Crystals of three elements: calculated product of resistivity and mean free path, c-axis Drude plasma energy and minimum optical phonon frequency

Listed below are 8 crystals of three elements together with their product of resistivity and mean free path, c-axis Drude plasma energy and minimum optical phonon frequency. These values were obtained from PBEsol calculations in VASP 6.6.1.

| crystal | structure | resistivity × mean free path (×10⁻¹⁶ Ω m²) | c-axis Drude plasma energy (eV) | min. optical phonon at Γ (cm⁻¹) |
|---|---|---|---|---|
| ZrTi2Si2 | I4/mmm | 13.57 | 2.548 | 168 |
| AlCuAg | P3m1 | 9.05 | 8.148 | 82 |
| FeCoPd | I4mm | 8.69 | 4.835 | 70 |
| Ti3MoGe2 | P-3m1 | 13.12 | 4.169 | 111 |
| YTiSn | P4/nmm | 20.21 | 1.684 | 85 |
| WSiC2 | P-4m2 | 7.45 | 5.276 | 187 |
| ScIrSi3 | I4mm | 19.34 | 3.597 | 96 |
| Cu2AgRu | I-4m2 | 13.55 | 2.887 | 140 |

At 187 cm⁻¹, the minimum optical phonon frequency of WSiC2 is the highest in this set. That of FeCoPd, at 70 cm⁻¹, is the lowest. From these data, no systematic connection between c-axis Drude plasma energy and minimum optical phonon frequency can be identified. The 3 crystals that contain silicon have a mean minimum optical phonon frequency of 150 cm⁻¹, compared with 98 cm⁻¹ for the remaining crystals.